We calculated mean nearest-neighbour distance, band gap, ionisation energy and electron affinity for 9 films that contain oxygen with LDA. SIESTA was used for all runs. The results are listed below.

| crystal | crystal structure | film | mean nearest-neighbour distance (Å) | band gap (eV) | ionisation energy (eV) | electron affinity (eV) |
|---|---|---|---|---|---|---|
| Bi2SeO2(101) | I4/mmm | 3.7 Å | 2.3026 | 1.59 | 5.2 | 3.647 |
| K2PdO2(010) | Immm | 7.9 Å | 2.1919 | 0.32 | 2.3 | 2.004 |
| MgZnO2(110) | P4/mmm | 4.2 Å | 2.0856 | 1.59 | 4.7 | 3.102 |
| ZrHfO4(010) | Pc | 10.1 Å | 2.0424 | 3.43 | 7.2 | 3.786 |
| ZnO(100) | P4_2/mnm | 5.5 Å | 1.8515 | 1.77 | 5.7 | 3.890 |
| TiO2(001) | Pbcn | 7.3 Å | 1.8430 | 2.13 | 6.8 | 4.679 |
| ZnSiO3(100) | C2/m | 5.9 Å | 1.7885 | 3.00 | 7.4 | 4.391 |
| TaVO5(010) | P2_1/m | 7.4 Å | 1.7698 | 1.60 | 6.8 | 5.153 |
| SiO2(001) | rutile | 8.1 Å | 1.6897 | 2.42 | 6.9 | 4.503 |

In most cases, the crystal with the larger mean nearest-neighbour distance has the smaller electron affinity. An exception: Bi2SeO2(101) has a larger mean nearest-neighbour distance than K2PdO2(010) (2.3026 Å against 2.1919 Å), yet its electron affinity of 3.647 eV is larger than the 2.004 eV of K2PdO2(010). The largest mean nearest-neighbour distance is found for Bi2SeO2(101), with 2.3026 Å. The smallest is found for SiO2(001), with 1.6897 Å.